Computed surface energy relative to the bulk and H2, band gap and electron affinity of films that contain tin

This table gives calculated values of the surface energy relative to the bulk and H2, band gap and electron affinity for 6 films that contain tin. All values come from PBE calculations run in Quantum ESPRESSO 7.5.

| crystal | crystal structure | film | surface energy against bulk and H2 (J/m²) | band gap (eV) | electron affinity (eV) |
|---|---|---|---|---|---|
| Si2GeSn3(010) | Imm2 | 8.6 Å, H-capped | 0.3 | 0.185 | 4.07 |
| SiGeSn2(001) | C2/m | 15.0 Å, H-capped | 0.7 | 0.235 | 4.19 |
| Si2Ge3Sn(11-20) | P3m1 | 6.1 Å, H-capped | 0.2 | 1.350 | 3.40 |
| Si2GeSn(11-20) | P3m1 | 8.2 Å, H-capped | 0.2 | 1.400 | 3.37 |
| Si3Sn(11-20) | R3m | 6.1 Å, H-capped | 0.1 | 1.460 | 3.39 |
| SiSn(010) | Imm2 | 3.7 Å, H-capped | 0.2 | 1.653 | 3.40 |

The electron affinity ranges from 3.37 eV for Si2GeSn(11-20) to 4.19 eV for SiGeSn2(001). If you compare the surface energy relative to the bulk and H2 and the electron affinity column, you will see that a higher surface energy relative to the bulk and H2 mostly goes with a larger electron affinity. One exception is Si2GeSn(11-20), whose surface energy relative to the bulk and H2 of 0.2 J/m² is higher than the 0.1 J/m² of Si3Sn(11-20), whilst its electron affinity, 3.37 eV, is smaller than 3.39 eV.